Results for crystals of four elements: density, mean nearest-neighbour distance and minimum direct gap

For 6 crystals of four elements, the density, mean nearest-neighbour distance and minimum direct gap were calculated in VASP at the revPBE+U level and are listed in the table. The column for mean atomic mass is taken from the formula of each crystal rather than calculated.

| crystal | structure | density (g/cm³) | mean nearest-neighbour distance (Å) | mean atomic mass (u) | minimum direct gap (eV) |
|---|---|---|---|---|---|
| Sr2TiSnO6 | P4/mmm | 5.40 | 2.181 | 44 | 2.90 |
| MgZnCd2O4 | P3m1 | 5.35 | 2.062 | 47 | 0.36 |
| Ti2GaNi2P | R3m | 6.04 | 2.367 | 52 | 0.15 |
| MgMoPb2O6 | C2/m | 7.87 | 2.105 | 63 | 2.11 |
| MgMoPb2O6 | I4/m | 7.89 | 2.111 | 63 | 2.19 |
| MgMoPb2O6 | Fm-3m | 7.89 | 2.144 | 63 | 2.05 |

Across the table the minimum direct gap ranges from 0.15 eV for Ti2GaNi2P to 2.90 eV for Sr2TiSnO6. Knowing the density of a crystal in this table says little about its minimum direct gap. With a density of 5.40 g/cm³ for Sr2TiSnO6 and 5.35 g/cm³ for MgZnCd2O4, the two are close in density, yet their minimum direct gaps differ clearly: 2.90 eV against 0.36 eV.